The table below lists the volume per atom, band gap on the k-point mesh and net spin moment per atom of 13 crystals that contain boron, calculated with PBE+U in VASP 6.6.1. A gap below 0.1 eV counts as zero.

| crystal | structure | volume per atom (Å³) | gap on the k-point mesh (eV) | net moment per atom (μB) |
|---|---|---|---|---|
| Gd5Ga3B | P6_3/mcm | 24.5 | 0.00 | 4.2 |
| Eu3RhB4 | Immm | 19.3 | 0.00 | 2.7 |
| GdPt3B | P6/mmm | 16.3 | 0.00 | 1.4 |
| GdAu4B | P6/mmm | 18.5 | 0.00 | 1.3 |
| Li4MnB2O6 | Pnnm | 9.6 | 3.48 | 0.4 |
| TiMn3B2O8 | Pmc2_1 | 10.9 | 1.27 | 0.4 |
| Ba2GdB16C2 | P4/mmm | 10.3 | 0.00 | 0.3 |
| SrV3B4O12 | C2 | 10.6 | 0.20 | 0.1 |
| FeB4O7 | Cmcm | 7.9 | 4.18 | 0.0 |
| Rb3V3B2O12 | P31m | 16.0 | 1.78 | 0.0 |
| Cr4B6O15 | P1 | 11.2 | 3.53 | 0.0 |
| Li3CoB3O7 | P-1 | 9.8 | 3.06 | 0.0 |
| CsCoBO3 | P2_12_12_1 | 15.6 | 2.94 | 0.0 |

Taken as a group, the 8 crystals that contain oxygen average 2.56 eV in band gap on the k-point mesh. The others average 0.00 eV. A larger band gap on the k-point mesh tends to go with a smaller net spin moment per atom, although the relation is not strict. Against this tendency, the net spin moment per atom of Li4MnB2O6 is larger than that of Rb3V3B2O12, 0.4 μB as opposed to 0.0 μB, even though Li4MnB2O6 has the larger band gap on the k-point mesh of the two (3.48 eV as opposed to 1.78 eV).